Ionisation energy, electron affinity and band gap in a set of films with (110) faces

Listed below are 12 films with (110) faces together with their ionisation energy, electron affinity and band gap, as obtained from calculations with HSE06@PBE in GPAW. Structural relaxation had been performed separately, with PBEsol, before the values reported here were computed.

<table>
<tr><th>crystal</th><th>crystal structure</th><th>film</th><th>ionisation energy (eV)</th><th>electron affinity (eV)</th><th>band gap (eV)</th></tr>
<tr><td>In5Bi2Sb3(110)</td><td>–</td><td>12 Å, Bi at the surface</td><td>4.396</td><td>3.4</td><td>0.96</td></tr>
<tr><td>GeSnTeSe(110)</td><td>P4mm</td><td>11.8 Å</td><td>4.406</td><td>3.6</td><td>0.84</td></tr>
<tr><td>AlGaInP3(110)</td><td>C222_1</td><td>10.6 Å</td><td>5.511</td><td>4.1</td><td>1.39</td></tr>
<tr><td>KInS2(110)</td><td>I-42d</td><td>7.6 Å</td><td>5.776</td><td>2.6</td><td>3.17</td></tr>
<tr><td>MgSiN2(110)</td><td>I-42d</td><td>11.4 Å</td><td>6.240</td><td>2.2</td><td>4.00</td></tr>
<tr><td>ZrO2(110)</td><td>I4_1/amd</td><td>4.2 Å</td><td>6.523</td><td>1.8</td><td>4.72</td></tr>
<tr><td>ZrSnS4(110)</td><td>Imma</td><td>5.1 Å</td><td>6.621</td><td>4.4</td><td>2.25</td></tr>
<tr><td>Na3Li3I2Cl4(110)</td><td>P2/m</td><td>6.9 Å</td><td>6.811</td><td>1.8</td><td>5.02</td></tr>
<tr><td>ZnS(110)</td><td>zinc blende</td><td>17.1 Å</td><td>6.865</td><td>3.3</td><td>3.53</td></tr>
<tr><td>Zr3Hf2O10(110)</td><td>–</td><td>7 Å, Hf at the surface</td><td>7.253</td><td>2.0</td><td>5.25</td></tr>
<tr><td>ZnO(110)</td><td>zinc blende</td><td>4.8 Å</td><td>7.377</td><td>4.2</td><td>3.17</td></tr>
<tr><td>Ge2N2O(110)</td><td>Cmc2_1</td><td>9.8 Å</td><td>7.517</td><td>4.2</td><td>3.34</td></tr>
</table>

Crystals with a larger band gap tend to have a smaller electron affinity, although the relation is not strict. A counterexample is provided by ZnO(110) and In5Bi2Sb3(110). The former has the larger band gap, 3.17 eV as opposed to 0.96 eV, but the larger electron affinity, 4.2 eV as opposed to 3.4 eV.